The table lists the volume per atom and net spin moment per atom outside the frozen 4f shells of 10 crystals that contain boron, calculated with PBE in VASP. The mean atomic mass is not a result of the calculations but follows from the formula.

| crystal | structure | volume per atom (Å³) | mean atomic mass (u) | net moment per atom, without frozen 4f (μB) |
|---|---|---|---|---|
| TmMnB3C | Pbam | 9.0 | 44.7 | 0.00 |
| Dy2Ni21B6 | Fm-3m | 10.4 | 55.9 | 0.00 |
| Sm2Fe17B3 | R-3m | 12.6 | 58.3 | 1.57 |
| TmFeBC | P4_1 | 12.5 | 61.9 | 0.00 |
| Dy3Fe6Co5B4 | P6/mmm | 12.2 | 64.5 | 0.78 |
| TbFe4B | P6/mmm | 13.0 | 65.5 | 1.28 |
| SmFeCo3B | P6/mmm | 12.8 | 65.6 | 0.75 |
| Er4Ni3B6 | R-3m | 13.7 | 70.0 | 0.00 |
| Er5Fe2B7 | Cmmm | 15.1 | 73.1 | 0.00 |
| Tm3Ni7B2 | P6_3/mmc | 12.9 | 78.3 | 0.00 |

In general, the volume per atom is larger where the mean atomic mass is higher. The tendency does not hold for Dy3Fe6Co5B4 and Sm2Fe17B3. Although Dy3Fe6Co5B4 has a higher mean atomic mass, 64.5 u against 58.3 u, its volume per atom of 12.2 Å³ is smaller than the 12.6 Å³ of Sm2Fe17B3. The tendency likewise fails for Tm3Ni7B2 and Er4Ni3B6. With 78.3 u, Tm3Ni7B2 exceeds Er4Ni3B6 (70.0 u) in mean atomic mass, yet the volume per atom of Tm3Ni7B2 (12.9 Å³) is smaller than that of Er4Ni3B6 (13.7 Å³). The values of volume per atom span from 15.1 Å³ for Er5Fe2B7 down to 9.0 Å³ for TmMnB3C. The calculations say nothing about whether each crystal can actually be made. Several of them are hypothetical.